**Volume per atom and formation energy of crystals that contain magnesium**

Using VASP 6.6.1 with PBEsol, the volume per atom and formation energy were calculated for 8 crystals that contain magnesium. The table shows the results. Only the formula is needed for the mean atomic mass, so it does not depend on the calculations.

```
crystal               mean atomic mass (u)  volume per atom (Å³)  formation energy (eV/atom)
Mg8Hg4Te7Se4S (P3m1)                 93.25                 30.63                       -0.67
MgZn2Al3Sb3Te3 (Cm)                  82.01                 29.51                       -0.30
LaMg2Co9 (R-3m)                      59.83                 13.23                        0.00
MgHfCu2O4 (P-3m1)                    49.24                 12.71                       -1.85
Mg10CdPb (P-62m)                     46.89                 22.53                       -0.04
Mg2Co3Ni3C2 (P-4m2)                  42.55                 10.52                       -0.15
Mg3Cu2O5 (I4/mmm)                    28.00                  9.23                       -1.91
Mg3ZnO4 (C2/c)                       25.29                  9.43                       -2.47
```

The volume per atom ranges from 9.23 Å³ for Mg3Cu2O5 to 30.63 Å³ for Mg8Hg4Te7Se4S. In most cases, a crystal with a higher mean atomic mass also has a larger volume per atom. Against this tendency, LaMg2Co9 has a higher mean atomic mass than Mg10CdPb (59.83 u against 46.89 u) and still a smaller volume per atom (13.23 Å³ against 22.53 Å³). For the 3 crystals that contain oxygen, the volume per atom averages 10.46 Å³. The other crystals average 21.28 Å³.